### On the ionisation energy, minimum direct gap and electron affinity of films with (11-20) faces

For 17 films with (11-20) faces, the ionisation energy, minimum direct gap and electron affinity were calculated with PBEsol+D3(BJ) in GPAW 26.7.0, and the results are collected in the following table. All calculations were performed on structures that had been relaxed with PBEsol beforehand.

| crystal | crystal structure | film | ionisation energy (eV) | minimum direct gap (eV) | electron affinity (eV) |
|---|---|---|---|---|---|
| Li2BrCl(11-20) | – | 8 Å, Cl at the surface | 7.24 | 5.303 | 1.934 |
| Li2IBr(11-20) | – | 8 Å, I at the surface | 6.79 | 4.551 | 2.243 |
| Li2BrF(11-20) | – | 8 Å, F at the surface | 6.35 | 4.875 | 1.475 |
| ZnS(11-20) | wurtzite | 3.8 Å | 6.31 | 3.147 | 3.165 |
| MgCdTeS(11-20) | P3m1 | 4.3 Å | 6.15 | 2.883 | 3.352 |
| MgZn3O4(11-20) | P3m1 | 6.5 Å | 6.00 | 1.791 | 4.225 |
| Al2GaAsP2(11-20) | P3m1 | 3.9 Å | 5.65 | 2.166 | 3.658 |
| ZnSiN2(11-20) | P3m1 | 6.1 Å | 5.45 | 1.340 | 4.109 |
| GaInP2(11-20) | R3m | 8.0 Å | 5.34 | 1.592 | 4.075 |
| In2PN(11-20) | P3m1 | 3.8 Å | 5.28 | 1.879 | 3.502 |
| Al2PN(11-20) | R3m | 6.9 Å | 5.28 | 1.337 | 3.952 |
| Ga2AsN(11-20) | P3m1 | 7.1 Å | 4.94 | 0.651 | 4.304 |
| AlGaSbAs(11-20) | R3m | 8.4 Å | 4.93 | 1.007 | 4.140 |
| MgSiAs2(11-20) | P3m1 | 8.0 Å | 4.92 | 0.762 | 4.309 |
| In2SbP(11-20) | R3m | 8.8 Å | 4.78 | 0.988 | 3.791 |
| Ga4Sb2AsN(11-20) | – | 8 Å, N at the surface | 4.57 | 0.337 | 4.248 |
| Mg4AlSb(11-20) | R-3m | 4.7 Å | 3.76 | 0.594 | 3.357 |

Of all entries, the ionisation energy of Li2BrCl(11-20) is the highest, with 7.24 eV. The ionisation energy of Mg4AlSb(11-20) is the lowest, with 3.76 eV. As a rule, though not without exceptions, the crystals with the higher ionisation energies are also those with the larger minimum direct gaps. An exception is provided by ZnSiN2(11-20) and In2PN(11-20). The ionisation energy is higher for ZnSiN2(11-20), at 5.45 eV compared with 5.28 eV, yet the minimum direct gap of ZnSiN2(11-20) is smaller, at 1.340 eV compared with 1.879 eV. The 3 crystals that contain bromine have a mean ionisation energy of 6.79 eV, while the mean for the remaining crystals is 5.24 eV.